This exercise uses calculated data for 13 crystals of space group P4/mmm that contain molybdenum. The table gives c-axis Drude plasma energy, elastic constant C11 and mean nearest-neighbour distance, obtained with PBEsol in VASP 6.6.1.

| crystal | c-axis Drude plasma energy (eV) | C11 (GPa) | mean nearest-neighbour distance (Å) |
|---|---|---|---|
| NbMo3 | 7.70 | 397.6 | 2.738 |
| W3Mo | 7.68 | 509.2 | 2.728 |
| TaNb2Mo3 | 7.64 | 417.0 | 2.765 |
| Ta2NbMo3 | 7.55 | 416.0 | 2.766 |
| NbMo5 | 7.53 | 468.7 | 2.721 |
| NbPtMo2 | 7.51 | 317.1 | 2.752 |
| Al2RhMo | 7.26 | 347.8 | 2.635 |
| TiMo3 | 7.02 | 404.8 | 2.701 |
| Co2RuMo | 5.82 | 457.2 | 2.563 |
| AlMo3 | 5.78 | 299.9 | 2.707 |
| Pt2WMo | 5.49 | 622.8 | 2.708 |
| Ti3Rh2Mo | 3.15 | 273.2 | 2.647 |
| AlCu2Mo3 | 2.69 | 347.1 | 2.633 |

Look at the column for the mean nearest-neighbour distance. Its largest entry, 2.766 Å, is that of Ta2NbMo3. Its smallest entry, 2.563 Å, is that of Co2RuMo. There is a general trend between the mean nearest-neighbour distance and the c-axis Drude plasma energy. It is not strict, but a larger mean nearest-neighbour distance mostly means a higher c-axis Drude plasma energy. An example against the trend is Pt2WMo compared with Al2RhMo. With 2.708 Å against 2.635 Å, Pt2WMo has the larger mean nearest-neighbour distance. Its c-axis Drude plasma energy, however, is lower: 5.49 eV against 7.26 eV. Likewise, Ta2NbMo3 does not follow the tendency when set beside NbMo3. Its mean nearest-neighbour distance of 2.766 Å is larger than the 2.738 Å of NbMo3. Its c-axis Drude plasma energy of 7.55 eV is nevertheless lower than the 7.70 eV of NbMo3. The mean nearest-neighbour distance hardly separates Al2RhMo from AlCu2Mo3: 2.635 Å against 2.633 Å. The c-axis Drude plasma energy separates them clearly: 7.26 eV against 2.69 eV.